Calculated net spin moments per atom of crystals that contain sulfur

Calculated values of net spin moments per atom for 6 crystals that contain sulfur follow. Method: AM05. Program: VASP 6.6.1. Structures had been relaxed with PBE before these calculations. The mean atomic mass is taken from the formula, not from any calculation.

| crystal | net moment per atom (μB) | mean atomic mass (u) |
|---|---|---|
| RuPbS4 (Cmmm) | 0.0 | 72.75 |
| NiBiSO2 (P4mm) | 0.0 | 66.35 |
| FeBiSO2 (P4mm) | 1.0 | 65.78 |
| Mn3ZnSe3S (Pm) | 1.9 | 62.40 |
| MnCd2NiS4 (P3m1) | 0.8 | 58.34 |
| MnCdS2 (P3m1) | 1.2 | 57.87 |

The net spin moment per atom mostly falls as the mean atomic mass rises, being smaller in crystals whose mean atomic mass is higher. FeBiSO2 and MnCd2NiS4 run against the tendency. FeBiSO2 has the higher mean atomic mass, 65.78 u against 58.34 u, yet the larger net spin moment per atom, 1.0 μB against 0.8 μB. Crystals that contain manganese (3 in the table) average 1.3 μB in net spin moment per atom, the remaining ones 0.3 μB. For NiBiSO2 the mean atomic mass is 66.35 u and the net spin moment per atom is 0.0 μB. For FeBiSO2 they are 65.78 u and 1.0 μB, so only the net spin moment per atom differs clearly.